### The maximum zone-centre phonon frequency without LO shift, minimum optical phonon frequency and volume per atom of crystals with the half-Heusler structure

The table covers 15 crystals with the half-Heusler structure. Its columns give the maximum zone-centre phonon frequency without LO shift, minimum optical phonon frequency and volume per atom, as calculated with PBE in VASP.

```
crystal,"max. phonon at Γ, no LO shift (cm⁻¹)",min. optical phonon at Γ (cm⁻¹),volume per atom (Å³)
SrCuSb,148.6,107.5,26.42
LuNiBi,169.0,124.4,22.05
YNiBi,174.0,143.1,22.81
YPtSb,175.0,122.3,24.13
ScPdSb,206.1,162.9,21.64
GaAgSi,207.8,105.0,19.04
ZrCoBi,210.2,170.2,20.09
ScNiBi,210.5,170.7,20.47
ScPtSb,217.0,148.6,21.76
ScNiSb,234.4,193.9,19.10
NiRuSi,282.2,209.2,13.97
AlNiCu,287.2,199.3,14.47
CeSO,309.2,118.5,18.95
TiNiSi,328.7,293.5,14.44
MoSO,385.1,245.8,14.07
```

The table shows a tendency. The higher the maximum zone-centre phonon frequency without LO shift, the smaller the volume per atom, in most cases. The tendency does not hold for ScPtSb and GaAgSi. The maximum zone-centre phonon frequency without LO shift of ScPtSb is higher: 217.0 cm⁻¹ against 207.8 cm⁻¹. But its volume per atom is larger: 21.76 Å³ against 19.04 Å³. The maximum zone-centre phonon frequency without LO shift of YPtSb, 175.0 cm⁻¹, is higher than the 169.0 cm⁻¹ of LuNiBi. Even so, the volume per atom of YPtSb is larger, at 24.13 Å³ compared with 22.05 Å³ for LuNiBi. This is also an exception. SrCuSb has the largest volume per atom in the table (26.42 Å³). The smallest belongs to NiRuSi (13.97 Å³).